**Volume per atom and density across crystals that contain gallium**

The table below lists volume per atom and density for 8 crystals that contain gallium. These are calculated values, obtained with rev-vdW-DF2 using VASP 6.6.1. Keep in mind that the average atomic mass is simply worked out from the formula and involves no calculation of the crystal.

| crystal | structure | mean atomic mass (u) | volume per atom (Å³) | density (g/cm³) |
|---|---|---|---|---|
| GaN | wurtzite | 41.87 | 11.6 | 6.0 |
| GaF | zinc blende | 44.36 | 22.2 | 3.3 |
| GaS | P6_3/mmc | 50.89 | 21.9 | 3.9 |
| GaAs | wurtzite | 72.32 | 23.3 | 5.2 |
| GaAs | zinc blende | 72.32 | 23.3 | 5.1 |
| GaSe | P6_3/mmc | 74.35 | 25.1 | 4.9 |
| GaAgSe2 | I-42d | 83.88 | 25.2 | 5.5 |
| GaSb | zinc blende | 95.74 | 29.4 | 5.4 |

In most cases, a crystal whose mean atomic mass is higher also has a volume per atom that is larger. GaS and GaF are a case where the trend breaks. Although GaS has the higher mean atomic mass, at 50.89 u versus 44.36 u, its volume per atom is smaller, at 21.9 Å³ versus 22.2 Å³. GaSb has the largest volume per atom, at 29.4 Å³, while GaN has the smallest, at 11.6 Å³.